Change in volume per atom and distance to the site's neighbours for point defects in crystals that contain bismuth

This table holds change in volume per atom and distance to the site's neighbours of 9 point defects in crystals that contain bismuth. None of it is measured. I calculated everything with PET-OMat-S+D3(BJ) in UPET 0.3.1.

| crystal | crystal structure | defect | change in volume (%) | mean distance to neighbours (Å) |
|---|---|---|---|---|
| NaBiF4 | R-3m | Zn-doped, cell of 24 atoms | −6.68 | 2.3156 |
| BiSb3Te5Se | R3m | P-doped, cell of 40 atoms | −2.03 | 2.7239 |
| BiSbSe3 | R3m | Ge-doped, cell of 35 atoms | −1.26 | 2.8429 |
| BiSbTe2S | R3m | As-doped, +1% biaxial strain in the (0001) plane, cell of 35 atoms | −1.23 | 3.1319 |
| Bi2TeSe2 | R-3m | 7.14% As | −1.21 | 2.8583 |
| KZnBi | P4/nmm | 12.5% Ga | 1.15 | 2.9049 |
| Bi2BrClO2 | P4mm | Pb-doped, cell of 24 atoms | 1.25 | 2.5184 |
| Y2Bi2Te3Se3 | Cm | I-doped, cell of 30 atoms | 1.62 | 3.3018 |
| Bi2SeO2 | I4/mmm | Sb-doped, cell of 25 atoms | 1.90 | 3.5618 |

The distance to the site's neighbours ranges from 2.3156 Å for Zn-doped NaBiF4 to 3.5618 Å for Sb-doped Bi2SeO2. Crystals with a larger change in volume per atom mostly have a larger distance to the site's neighbours too. Compare Pb-doped Bi2BrClO2 and As-doped BiSbTe2S. The change in volume per atom of Pb-doped Bi2BrClO2 is larger (1.25 % against −1.23 %), but its distance to the site's neighbours, 2.5184 Å, is smaller than that of As-doped BiSbTe2S, 3.1319 Å. Crystals that contain selenium (5 of them) show a mean distance to the site's neighbours of 3.0577 Å. The others show 2.7177 Å.